**Calculated bulk modulus, shear modulus and transverse speed of sound of crystals of four elements**

The following table contains calculated values of bulk modulus, shear modulus and transverse speed of sound for 18 crystals of four elements. The calculations were carried out in MACE 0.3.16 with MACE-MPA-0. The mean atomic mass in the table is not a result of the calculations. It follows directly from the formula.

| crystal | structure | bulk modulus (GPa) | mean atomic mass (u) | shear modulus (GPa) | transverse speed of sound (km/s) |
|---|---|---|---|---|---|
| Sn2Pb3Se4S | R3m | 45.5 | 120.70 | 20.6 | 1.717 |
| ScTaGa2Ni2 | Pmc2_1 | 137.0 | 80.46 | 46.8 | 2.295 |
| Ga4BSb2As3 | R3m | 62.6 | 75.80 | 31.0 | 2.417 |
| CrWMo2N4 | P3m1 | 409.1 | 60.47 | 186.1 | 4.235 |
| TiAlCoRh | P4mm | 189.9 | 59.17 | 76.8 | 3.234 |
| LuGaIn2O6 | P-6m2 | 153.3 | 57.03 | 56.0 | 2.791 |
| ZrFe6Si3Ge3 | P3m1 | 151.9 | 56.03 | 91.2 | 3.577 |
| RbLaSn2O6 | P4/mmm | 141.4 | 55.78 | 83.7 | 3.555 |
| CaRu2PbO6 | Imm2 | 156.7 | 54.54 | 44.7 | 2.469 |
| TaNb3N4O4 | Cm | 192.0 | 48.31 | 56.9 | 3.159 |
| LiLaSn2O6 | P4/mmm | 151.1 | 47.93 | 72.3 | 3.499 |
| V3Co2NiSi3 | P3m1 | 139.7 | 45.96 | 52.2 | 3.057 |
| ZnCdGeO4 | Pmma | 139.3 | 44.92 | 53.1 | 2.953 |
| CaRhSO2 | P4/mmm | 83.6 | 41.41 | 34.8 | 2.819 |
| HfSi2SnO8 | P-1 | 219.8 | 40.11 | 126.0 | 4.372 |
| Al2GaInN4 | P2/m | 232.3 | 36.82 | 125.6 | 4.531 |
| Mg6ZnCdS8 | Cmmm | 71.5 | 36.26 | 42.0 | 3.547 |
| Mg2SiH2O5 | Imm2 | 68.9 | 15.87 | 26.7 | 3.490 |

When the crystals are compared in pairs, the one with the higher shear modulus usually also has the higher bulk modulus. Not all crystals follow the trend, as ZrFe6Si3Ge3 and TaNb3N4O4 show. The shear modulus is higher for ZrFe6Si3Ge3 (91.2 GPa versus 56.9 GPa), but the bulk modulus of ZrFe6Si3Ge3, 151.9 GPa, is lower than that of TaNb3N4O4, 192.0 GPa. These results do not indicate whether each crystal can be made. Some of the crystals have so far been described only on paper.